We calculate the effective hole mass and minimum direct gap of 6 crystals of space group P-6m2. We use r2SCAN and run the calculations in the unnamed plane-wave code. The table below shows the results. The crystal structures come from an earlier relaxation with r2SCAN+rVV10.

| crystal | hole mass (mₑ) | minimum direct gap (eV) |
|---|---|---|
| W3MoO8 | 0.500 | 1.37 |
| W3MoS8 | 0.709 | 1.55 |
| W3MoSe8 | 0.897 | 1.32 |
| ScPbPI2 | 1.088 | 1.17 |
| ZnPbSe2 | 1.100 | 0.57 |
| Ga2BrN | 1.302 | 0.95 |

The table shows a trend. The minimum direct gap is usually smaller in crystals whose effective hole mass is larger. An exception is W3MoS8 against W3MoO8: W3MoS8 has the larger effective hole mass of the two (0.709 mₑ against 0.500 mₑ), yet its minimum direct gap of 1.55 eV is larger than that of W3MoO8 (1.37 eV). The minimum direct gap of W3MoS8 is 1.55 eV. This is the largest value here. The smallest value belongs to ZnPbSe2, at 0.57 eV. Replace one element by the next one down its group: W3MoO8 1.37 eV, W3MoS8 1.55 eV, W3MoSe8 1.32 eV. The minimum direct gap follows no single direction. The 3 crystals that contain molybdenum have a mean minimum direct gap of 1.41 eV. The others have a mean of 0.90 eV.